Here are 7 point defects in crystals that contain aluminium, and for each one we've got the distance to the site's neighbours, maximum gap near the Fermi level and maximum atomic spin moment, computed with PBEsol using the unnamed plane-wave code.

```
crystal    crystal structure                      defect  mean distance to neighbours (Å)  max. gap near the Fermi level (eV)  max. spin moment of an atom (μB)
Li2AlGaO4             C222_1                      25% Ti                            1.885                               3.790                             0.442
Sr2TaAlO6              Fm-3m  Zn-doped, cell of 40 atoms                            1.987                               3.488                             0.171
LuAlGa2O6                 R3  Zn-doped, cell of 40 atoms                            2.055                               3.006                             0.105
ZnAlGaO4                Imma  Au-doped, cell of 28 atoms                            2.121                               1.283                             0.378
YAlGaInO6                 R3  Mg-doped, cell of 40 atoms                            2.159                               3.073                             0.061
YAlO3                   Pnma  Pb-doped, cell of 40 atoms                            2.220                               2.451                             0.206
CaAl2O4               P2_1/m                     3.12% P                            2.235                               2.193                             0.360
```

Distance to the site's neighbours and maximum gap near the Fermi level mostly pull in opposite directions in this table. Pb-doped YAlO3 and Au-doped ZnAlGaO4 don't follow the trend. The distance to the site's neighbours of Pb-doped YAlO3 is 2.220 Å, that of Au-doped ZnAlGaO4 2.121 Å, yet Pb-doped YAlO3 has the larger maximum gap near the Fermi level: 2.451 eV against 1.283 eV.